Computed distance to the site's neighbours, density of states near the Fermi level, change in volume per atom and substitution energy of selected carbon-doped crystals

The 10 carbon-doped crystals in the following table were each treated with PBE in the unnamed plane-wave code, and the table shows the calculated distance to the site's neighbours, density of states near the Fermi level, change in volume per atom and substitution energy.

\begin{tabular}{lrrrrrr}
\hline
crystal & crystal structure & defect & mean distance to neighbours (Å) & DOS within 0.4 eV of the Fermi level (states/eV per atom) & change in volume (\%) & substitution energy (eV) \\
\hline
Nb2AsP & Imm2 & C-doped, cell of 36 atoms & 2.425 & 0.321 & -1.9 & 2.158 \\
CoNi3Si4 & R3 & C-doped, cell of 32 atoms & 2.542 & 0.360 & -1.2 & 3.763 \\
TiB & Pnma & C-doped, cell of 32 atoms & 1.734 & 0.524 & -0.9 & 0.301 \\
MoN & P6\_3mc & C-doped, cell of 32 atoms & 2.166 & 0.438 & 0.2 & 0.778 \\
WMoN2 & P3m1 & C-doped, cell of 32 atoms & 2.172 & 0.371 & 0.2 & -0.054 \\
AlW2N & P6\_3/mmc & C-doped, cell of 32 atoms & 2.171 & 0.580 & 0.2 & 0.253 \\
Hf2TiNb3N6 & P3m1 & C-doped, cell of 48 atoms & 2.227 & 0.318 & 0.2 & 1.153 \\
Ta2NbN3 & P-6 & C-doped, cell of 36 atoms & 2.151 & 0.107 & 0.3 & 1.278 \\
ZrNbN2 & P-6m2 & C-doped, cell of 36 atoms & 2.247 & 0.393 & 0.3 & 1.264 \\
Hf3ZnN & Cmcm & C-doped, cell of 30 atoms & 2.266 & 0.597 & 0.6 & 1.504 \\
\hline
\end{tabular}

- There is a general tendency for the substitution energy to rise with the distance to the site's neighbours: a larger distance to the site's neighbours mostly goes with a higher substitution energy.
- The trend does not hold everywhere. Compare C-doped WMoN2 and C-doped Ta2NbN3, with a distance to the site's neighbours of 2.172 Å and 2.151 Å respectively. Although C-doped WMoN2 has the larger distance to the site's neighbours, its substitution energy of -0.054 eV is lower than the 1.278 eV found for C-doped Ta2NbN3.
- Averaged over the 7 crystals that contain nitrogen, the substitution energy is 0.882 eV. The remaining crystals average 2.074 eV.
- The highest substitution energy here is that of C-doped CoNi3Si4, 3.763 eV, and the lowest is found for C-doped WMoN2, -0.054 eV.